**Calculated minimum direct gap and ionisation energy of films with (110) faces that contain oxygen**

The following table holds the minimum direct gap and ionisation energy of 14 films with (110) faces that contain oxygen. All values come from calculations with PBE in CP2K. We first relax all structures with PBEsol and then run the calculations on them.

```json
[
  {"crystal": "NbGaO4(110)", "crystal structure": "C2/m", "film": "10.8 Å", "minimum direct gap (eV)": 3.4, "ionisation energy (eV)": 7.25},
  {"crystal": "TiO2(110)", "crystal structure": "I4_1/amd", "film": "8.0 Å", "minimum direct gap (eV)": 2.6, "ionisation energy (eV)": 6.92},
  {"crystal": "ZrO2(110)", "crystal structure": "I4_1/amd", "film": "5.7 Å", "minimum direct gap (eV)": 4.0, "ionisation energy (eV)": 6.78},
  {"crystal": "In2Si2O7(110)", "crystal structure": "C2/m", "film": "10.4 Å", "minimum direct gap (eV)": 2.5, "ionisation energy (eV)": 7.27},
  {"crystal": "HfSiO4(110)", "crystal structure": "F-43m", "film": "11.7 Å", "minimum direct gap (eV)": 0.9, "ionisation energy (eV)": 5.44},
  {"crystal": "CaV2O6(110)", "crystal structure": "C2/m", "film": "6.8 Å", "minimum direct gap (eV)": 2.9, "ionisation energy (eV)": 7.52},
  {"crystal": "Mg3ZnO4(110)", "crystal structure": "P4/mmm", "film": "8.5 Å", "minimum direct gap (eV)": 2.8, "ionisation energy (eV)": 4.86},
  {"crystal": "Si2N2O(110)", "crystal structure": "Cmc2_1", "film": "14.1 Å", "minimum direct gap (eV)": 4.1, "ionisation energy (eV)": 6.85},
  {"crystal": "Sc2Si2O7(110)", "crystal structure": "C2/m", "film": "5.1 Å", "minimum direct gap (eV)": 3.7, "ionisation energy (eV)": 7.11},
  {"crystal": "Mg2P2O7(110)", "crystal structure": "C2/m", "film": "10.0 Å", "minimum direct gap (eV)": 4.9, "ionisation energy (eV)": 7.32},
  {"crystal": "SnSiO4(110)", "crystal structure": "C222_1", "film": "5.1 Å", "minimum direct gap (eV)": 2.9, "ionisation energy (eV)": 8.48},
  {"crystal": "YNbO4(110)", "crystal structure": "C2/c", "film": "9.5 Å", "minimum direct gap (eV)": 3.5, "ionisation energy (eV)": 5.27},
  {"crystal": "TaBO4(110)", "crystal structure": "I4_1/amd", "film": "6.6 Å", "minimum direct gap (eV)": 3.5, "ionisation energy (eV)": 8.06},
  {"crystal": "GeSnO4(110)", "crystal structure": "I4_1md", "film": "9.2 Å", "minimum direct gap (eV)": 1.6, "ionisation energy (eV)": 8.08}
]
```

Mg2P2O7(110) has the largest minimum direct gap in the table (4.9 eV), and HfSiO4(110) has the smallest minimum direct gap (0.9 eV). In this table the minimum direct gap and the ionisation energy show no clear relation.